The density, minimum direct gap, mean nearest-neighbour distance and effective electron mass of crystals that contain nitrogen

Below are 12 crystals that contain nitrogen with their density, minimum direct gap, mean nearest-neighbour distance and effective electron mass, each calculated with PBE using VASP 6.6.1.

| crystal | density (g/cm³) | minimum direct gap (eV) | mean nearest-neighbour distance (Å) | electron mass (mₑ) |
|---|---|---|---|---|
| GaAlN2 (R3m) | 4.622 | 2.52 | 1.92 | 0.22 |
| Al5InN6 (R3) | 4.044 | 2.83 | 1.92 | 0.27 |
| Be2InN2Cl (P-6m2) | 4.784 | 0.85 | 1.98 | 0.26 |
| YGa4InN6 (Cm) | 5.889 | 1.37 | 2.01 | 0.16 |
| YAlInN3 (Imm2) | 6.183 | 1.20 | 2.19 | 0.15 |
| Ga3InN4 (P-6m2) | 6.234 | 0.75 | 2.01 | 0.10 |
| Al7BN8 (P3m1) | 3.204 | 3.92 | 1.83 | 0.36 |
| NaCNO (R3m) | 1.815 | 4.59 | 1.52 | 0.66 |
| Ca3Mg3N4 (P2/m) | 2.555 | 0.41 | 2.14 | 0.13 |
| Y2Hf2InN5 (R-3m) | 8.268 | 1.05 | 2.35 | 0.23 |
| ScB4N5 (R3m) | 3.595 | 2.10 | 1.61 | 2.76 |
| GaAlN2 (Pmc2_1) | 4.626 | 2.84 | 1.92 | 0.24 |

In this table, Y2Hf2InN5 has the highest density, at 8.268 g/cm³, and NaCNO the lowest, at 1.815 g/cm³. Crystals with a larger mean nearest-neighbour distance mostly have a higher density as well, though the trend is not strict.

Compare Ca3Mg3N4 and GaAlN2 (Pmc2_1). The mean nearest-neighbour distance is larger for Ca3Mg3N4 (2.14 Å against 1.92 Å), but the density of Ca3Mg3N4 is lower (2.555 g/cm³ against 4.626 g/cm³), contrary to the trend. The 3 crystals that contain yttrium have a mean density of 6.780 g/cm³, and the others one of 3.942 g/cm³.